# Density of states near the Fermi level, volume per atom and minimum optical phonon frequency of crystals that contain phosphorus

For 6 crystals that contain phosphorus, density of states near the Fermi level, volume per atom and minimum optical phonon frequency were calculated with PBE+D3(BJ) in the unnamed plane-wave code and are tabulated below.

| crystal | structure | DOS within 0.2 eV of the Fermi level (states/eV per atom) | volume per atom (Å³) | min. optical phonon at Γ (cm⁻¹) |
|---|---|---|---|---|
| TiGePTe2 | R3m | 0.441 | 22.20 | 53 |
| NbPI | P-6m2 | 0.604 | 21.76 | 23 |
| WPI | P6_3mc | 0.223 | 19.96 | 42 |
| MoPI | P6_3mc | 0.255 | 19.89 | 44 |
| ReMoP2Cl2 | P-6m2 | 0.858 | 16.47 | −78 |
| PtP2 | P-3m1 | 0.349 | 14.46 | 192 |

The volume per atom is largest for TiGePTe2, at 22.20 Å³, and smallest for PtP2, at 14.46 Å³. Minimum optical phonon frequency and volume per atom show no clear relation in this table. Averaged over the 3 crystals that contain iodine, the volume per atom is 20.54 Å³. The remaining crystals average 17.71 Å³. The table reports imaginary phonon frequencies as negative values. Any such value means the structure is not stable in this form.